This table contains 11 crystals of three elements. Their effective hole mass and minimum direct gap were computed in PySCF 2.15.1 with WC. The crystal structures had been relaxed with PBEsol before these calculations were made.

```
crystal,structure,hole mass (mₑ),minimum direct gap (eV)
Rb4Br3Cl,Im-3m,1.1,4.171
LuScO3,P3m1,0.8,3.906
TiSnO3,P4mm,0.5,2.092
Cs2PtCl6,Fm-3m,3.3,1.977
ScInN2,P-4m2,1.1,1.935
In4SeS3,Pm,0.3,1.302
InTl2I3,Cmmm,0.3,1.178
LaNiSb,half-Heusler,0.3,0.803
Tl3AsS3,R3m,0.4,0.647
LaPtSb,half-Heusler,0.1,0.422
Zn2TeSe,P3m1,0.2,0.398
```

The smallest minimum direct gap was calculated for Zn2TeSe and the largest for Rb4Br3Cl, with values of 0.398 eV and 4.171 eV respectively. Crystals with a larger effective hole mass tend to have a larger minimum direct gap as well. An exception is found in Cs2PtCl6 and LuScO3: the effective hole mass of Cs2PtCl6 is larger (3.3 mₑ against 0.8 mₑ), yet its minimum direct gap is smaller (1.977 eV against 3.906 eV).